## Computed mean nearest-neighbour distance, transverse speed of sound, bulk modulus and band gap of crystals that contain nitrogen

The table below covers 11 crystals that contain nitrogen. Its columns give the mean nearest-neighbour distance, transverse speed of sound, bulk modulus and band gap. None of these values was measured. They come from HSE06 calculations in the unnamed code.

| crystal | structure | mean nearest-neighbour distance (Å) | transverse speed of sound (km/s) | bulk modulus (GPa) | band gap (eV) |
|---|---|---|---|---|---|
| Si3Sn3N8 | Imm2 | 1.8934 | 4.593 | 244.7 | 2.9 |
| Si2GeSn3N8 | Cm | 1.9071 | 4.452 | 236.9 | 2.5 |
| SiGe2Sn3N8 | Cm | 1.9528 | 4.460 | 225.8 | 2.1 |
| Ge3Sn3N8 | Imm2 | 1.9863 | 4.275 | 217.9 | 1.9 |
| Sc2AlN3 | I4/mmm | 2.0833 | 6.422 | 222.6 | 1.3 |
| Ti4C3N | Pm-3m | 2.1387 | 6.609 | 288.3 | 0.0 |
| Sc4AlInN6 | Cmmm | 2.1626 | 5.540 | 215.2 | 1.4 |
| TaN | rock salt | 2.1902 | 2.924 | 367.5 | 0.0 |
| Sc2InN3 | I4/mmm | 2.2268 | 4.915 | 207.3 | 1.6 |
| HfN | rock salt | 2.2606 | 3.528 | 287.0 | 0.0 |
| Y3InN | Pm-3m | 2.5998 | 3.475 | 92.3 | 0.0 |

The bulk modulus spans a range from 92.3 GPa for Y3InN to 367.5 GPa for TaN. The mean nearest-neighbour distance and the bulk modulus do not follow each other in any clear way in this set.

Among the crystals that contain indium, 3 in all, the mean bulk modulus is 171.6 GPa. Among the others it is 261.3 GPa. The mean nearest-neighbour distance of Sc4AlInN6 is 2.1626 Å, that of TaN is 2.1902 Å. These are close. Yet the bulk modulus is 215.2 GPa for Sc4AlInN6 and 367.5 GPa for TaN. One caution: whether all of these crystals can actually be made is not something these calculations show. Some exist only on paper.